For 8 crystals of space group P6_3mc, the band gaps were calculated with LDA in FLEUR. The values are given below. Geometries: relaxed earlier with PBE. The column of mean atomic mass was obtained from the formula alone.

```
crystal   mean atomic mass (u)  band gap (eV)
AlGa2N3                  34.74            2.3
ZnCdTe2                 108.25            0.4
ZnPbTe2                 131.94            0.5
ZrHfVRe3                146.55            0.0
CdPbSeS                 107.66            0.9
MgCd2Se3                 81.01            0.7
MoN                      54.98            0.0
ScVSbP                   62.16            0.0
```

No clear relation between the mean atomic mass and the band gap is seen in this table.